Here we look at 10 films with (10-10) faces. For each one, the electron affinity, ionisation energy and minimum direct gap were computed with HSE06, using VASP 6.6.1, and the results are collected in the table. Before these calculations, the crystal structures had been relaxed with a different method, PBEsol.

| crystal | crystal structure | film | electron affinity (eV) | ionisation energy (eV) | minimum direct gap (eV) |
|---|---|---|---|---|---|
| Li3P(10-10) | P6_3/mmc | 3.6 Å | 2.0 | 3.484 | 1.482 |
| Ge3Sn(10-10) | P-3m1 | 7.2 Å, H-capped | 3.5 | 4.811 | 1.328 |
| SiGe3(10-10) | P6_3mc | 6.9 Å, H-capped | 3.2 | 4.998 | 1.850 |
| HgTe(10-10) | wurtzite | 8.0 Å | 4.0 | 5.282 | 1.307 |
| InP(10-10) | wurtzite | 14.4 Å | 3.8 | 5.526 | 1.721 |
| AlAs(10-10) | – | 14 Å, As at the surface | 3.6 | 5.793 | 2.340 |
| Al3GaIn2N6(10-10) | – | 9 Å, In at the surface | 3.6 | 5.796 | 2.202 |
| ZnHgSe2(10-10) | P6_3mc | 7.2 Å | 4.3 | 5.824 | 1.521 |
| ZnBe3Cd2Te3Se3(10-10) | P31m | 12.2 Å | 3.3 | 5.948 | 2.682 |
| MgO(10-10) | wurtzite | 8.6 Å | 2.2 | 6.555 | 4.471 |

Sort the rows by minimum direct gap and the ionisation energy mostly climbs along with it, so a larger minimum direct gap usually means a higher ionisation energy. The trend breaks for Li3P(10-10) and HgTe(10-10): Li3P(10-10) has a larger minimum direct gap (1.482 eV, against 1.307 eV for HgTe(10-10)), but the ionisation energy of Li3P(10-10) is lower, at 3.484 eV against 5.282 eV. A second case worth looking at involves SiGe3(10-10) and ZnHgSe2(10-10). Here SiGe3(10-10) has the larger minimum direct gap, with 1.850 eV against 1.521 eV for ZnHgSe2(10-10). Its ionisation energy, however, is lower, at 4.998 eV compared with 5.824 eV for ZnHgSe2(10-10). For minimum direct gap, the table runs from 1.307 eV for HgTe(10-10) up to 4.471 eV for MgO(10-10).